## Table of band gaps for crystals of two elements

Calculated values of band gaps are tabulated for 11 crystals of two elements. The method is LDA and the program Quantum ESPRESSO. Before these calculations, the structures were relaxed with r2SCAN+D3(BJ). Unlike the other columns, the mean atomic mass comes directly from the formula.

| crystal | mean atomic mass (u) | band gap (eV) |
|---|---|---|
| SI2 (rutile) | 95 | 0.9 |
| CrO3 (Ama2) | 25 | 1.8 |
| ZrCl4 (P2/c) | 47 | 3.4 |
| MgCl2 (CdI2 type) | 32 | 5.2 |
| HgBr (I4/mmm) | 140 | 1.7 |
| H2O (Cmc2_1) | 6 | 5.5 |
| CuSe (zinc blende) | 71 | 0.0 |
| GeS2 (P3_121) | 46 | 1.7 |
| GaS (P-6m2) | 51 | 1.5 |
| H2O (C222_1) | 6 | 5.1 |
| NbS2 (CdI2 type) | 52 | 0.0 |

Where the mean atomic mass is higher, the band gap is mostly smaller. Compare HgBr with NbS2: the mean atomic mass is 140 u and 52 u respectively, so HgBr has the higher mean atomic mass, yet its band gap is larger (1.7 eV against 0.0 eV). Splitting the table, the 3 crystals that contain oxygen average 4.1 eV in band gap, while the others average 1.8 eV.